### Computed substitution energy and density of states near the Fermi level of point defects in crystals that contain titanium

For 9 point defects in crystals that contain titanium, the substitution energy and density of states near the Fermi level given below were calculated with r2SCAN using VASP 6.6.1.

| crystal | crystal structure | defect | substitution energy (eV) | DOS within 0.4 eV of the Fermi level (states/eV per atom) |
|---|---|---|---|---|
| Ti2MoSi6 | C222 | W-doped, cell of 36 atoms | 0.40 | 0.3 |
| Ti2CN | Pmmn | O-doped, cell of 32 atoms | −1.95 | 0.3 |
| TiTaNb2N4 | P3m1 | Bi-doped, cell of 32 atoms | 7.47 | 0.3 |
| Ti3NbAl2C2 | P3m1 | Zr-doped, cell of 32 atoms | 0.16 | 0.4 |
| TiMo7N8 | P3m1 | P-doped, cell of 32 atoms | 2.05 | 0.4 |
| HfTi4N4 | I4/m | Bi-doped, cell of 36 atoms | 8.22 | 0.5 |
| TiSi | Pnma | Pt-doped, cell of 32 atoms | 0.30 | 0.5 |
| TiAl | P4/mmm | Pb-doped, cell of 32 atoms | 1.02 | 0.8 |
| Ti3Sn | P6_3/mmc | Ga-doped, cell of 24 atoms | −0.03 | 1.0 |

Among these crystals, O-doped Ti2CN has the lowest substitution energy, −1.95 eV, while that of Bi-doped HfTi4N4 is highest, 8.22 eV. In this table, the substitution energy and the density of states near the Fermi level show no clear relation. A mean substitution energy of 3.95 eV holds for the 4 crystals that contain nitrogen, against 0.37 eV for the rest. The defects are neutral, and their energies refer to atoms exchanged with the pure elements.